The following table holds calculated values of the density, minimum optical phonon frequency and volume per atom for 8 crystals that contain zinc. The calculations were done with rigid-ion Morse in LAMMPS.

```
crystal,density (g/cm³),min. optical phonon at Γ (cm⁻¹),volume per atom (Å³)
ZrZnO3 (I4/mcm),5.3,-263.2,12.886
Ca4ZnO5 (I4/m),4.0,-146.9,12.784
CaZr2ZnO6 (P4/mmm),4.5,-120.1,14.031
Ca2ZnO3 (P-6m2),3.5,-88.5,15.192
MnZnO2 (Pmc2_1),5.0,83.4,12.697
MgZnO2 (R3m),4.3,112.0,11.880
MgZn3O4 (Cm),5.0,116.5,11.735
ZnGe2O5 (P-1),5.7,118.0,10.570
```

Where the volume per atom is larger, the minimum optical phonon frequency is mostly lower. Against this tendency, Ca2ZnO3 has a larger volume per atom than ZrZnO3 (15.192 Å³ against 12.886 Å³) and still a higher minimum optical phonon frequency (−88.5 cm⁻¹ against −263.2 cm⁻¹). Although their volumes per atom are nearly the same, 12.784 Å³ for Ca4ZnO5 and 12.697 Å³ for MnZnO2, the two differ clearly in minimum optical phonon frequency: −146.9 cm⁻¹ for Ca4ZnO5, 83.4 cm⁻¹ for MnZnO2. The minimum optical phonon frequency is highest for ZnGe2O5 (118.0 cm⁻¹) and lowest for ZrZnO3 (−263.2 cm⁻¹). In the table of phonon frequencies, a negative value should be read as an imaginary frequency. Where one appears, the structure is not stable in the form that was computed.